For 10 films that contain nickel we tabulate the minimum direct gap and electron affinity. These are computed results, obtained with r2SCAN using the unnamed code.

```
crystal          crystal structure    film  minimum direct gap (eV)  electron affinity (eV)
BaNiF6(11-20)                 R-3m  11.0 Å                     1.92                    7.11
SrNiO3(10-10)               P6_3mc   9.3 Å                     1.89                    2.80
MgNiO3(0001)                   R-3   4.5 Å                     1.88                    2.83
BaNiO3(11-20)               P6_3mc   5.6 Å                     1.56                    3.24
LaNiBi(110)           half-Heusler   4.7 Å                     0.75                    2.53
Y2ZnNiO6(11-20)                R-3   5.4 Å                     0.69                    5.71
HfNiGe(110)           half-Heusler   8.2 Å                     0.34                    3.97
NiAsP(010)                  Pca2_1   5.6 Å                     0.34                    4.67
TiNiGe(110)           half-Heusler   9.9 Å                     0.29                    4.15
HfTiNi2Sn2(110)             Pmn2_1   3.8 Å                     0.28                    4.11
```

- We find no clear pattern linking the electron affinity to the minimum direct gap in this set.
- The largest minimum direct gap in the table belongs to BaNiF6(11-20), at 1.92 eV, and the smallest to HfTiNi2Sn2(110), at 0.28 eV.
- The mean minimum direct gap is 1.50 eV among the 4 crystals that contain oxygen and 0.65 eV among those that do not.